Here we collect calculated Young's modulus, Debye temperature and Poisson's ratio for 15 crystals that contain scandium. The calculations used PET-OMat-S and were run in UPET.

```
crystal,Young's modulus (GPa),elastic Debye temperature (K),Poisson's ratio
ScAl3In2N6 (P31m),190,560.7,0.289
Sc5InN6 (R32),184,566.5,0.301
ScInN2 (P4/mmm),276,599.3,0.240
Sc3GaN4 (Cmmm),296,732.9,0.242
Sc2Se3 (Immm),69,284.7,0.245
Ba4Y2ScGaSe10 (Cm),42,193.5,0.271
YSc3Pt4Bi4 (P-43m),115,235.9,0.281
Sc2AlInN4 (Fmmm),303,705.7,0.244
Sc2Al3GaN6 (C2/m),359,878.2,0.223
ScInN2 (P-4m2),122,403.1,0.338
ScAl3Ga4S12 (R3),87,382.8,0.332
Sc2TiRu3 (P-3m1),167,379.2,0.326
YScN2 (Fd-3m),305,693.4,0.202
Sc4As3P (Pm-3m),131,416.5,0.242
Sc3InN4 (P4/mmm),305,698.0,0.222
```

- Looking at the Debye temperature column, the largest value is 878.2 K for Sc2Al3GaN6 and the smallest is 193.5 K for Ba4Y2ScGaSe10.
- Crystals with a higher Debye temperature mostly have a higher Young's modulus as well, though this is a tendency and not a strict rule.
- Sc3GaN4 and YScN2 go against this trend. Sc3GaN4 has the higher Debye temperature of the two (732.9 K against 693.4 K), yet its Young's modulus (296 GPa) is lower than that of YScN2 (305 GPa).
- ScInN2 (P-4m2) is a further exception. Its Debye temperature is higher than that of Sc2TiRu3 (403.1 K against 379.2 K), yet its Young's modulus is lower than that of Sc2TiRu3 (122 GPa against 167 GPa).
- Of the crystals in the table, 9 contain nitrogen. Their mean Debye temperature is 648.6 K, while the others average 315.4 K.